### Gallium-doped crystals and their maximum gap near the Fermi level, substitution energy, distance to the site's neighbours and maximum atomic spin moment

This table covers maximum gap near the Fermi level, substitution energy, distance to the site's neighbours and maximum atomic spin moment for 7 gallium-doped crystals. The numbers come from calculations. They were run in the unnamed plane-wave code with r2SCAN.

```
crystal  crystal structure                      defect  max. gap near the Fermi level (eV)  substitution energy (eV)  mean distance to neighbours (Å)  max. spin moment of an atom (μB)
Si3GeO8                 C2  Ga-doped, cell of 48 atoms                                5.24                       6.2                             1.81                              0.16
ZnAg2I4             Pmn2_1  Ga-doped, cell of 28 atoms                                1.08                       1.3                             2.82                              0.28
Sr4SnO6               R-3c  Ga-doped, cell of 44 atoms                                3.63                       1.8                             2.05                              0.13
MgBe3O4              I-42m  Ga-doped, cell of 64 atoms                                5.17                       4.9                             1.98                              0.14
ZnCN2                I-42d  Ga-doped, cell of 32 atoms                                2.09                       3.7                             1.76                              0.61
HfSiN2O               P2_1  Ga-doped, cell of 30 atoms                                3.82                       4.3                             1.88                              0.43
ZrSiO4              I4_1/a  Ga-doped, cell of 60 atoms                                4.68                       5.1                             1.84                              0.08
```

Among these crystals, Ga-doped Si3GeO8 has the highest substitution energy. Ga-doped ZnAg2I4 has the lowest one. There is a trend here. Where the maximum gap near the Fermi level is larger, the substitution energy is mostly higher as well. Not every pair fits. Ga-doped Sr4SnO6 has the larger maximum gap near the Fermi level, 3.63 eV compared with 2.09 eV for Ga-doped ZnCN2. Its substitution energy, 1.8 eV, is lower than the 3.7 eV of Ga-doped ZnCN2.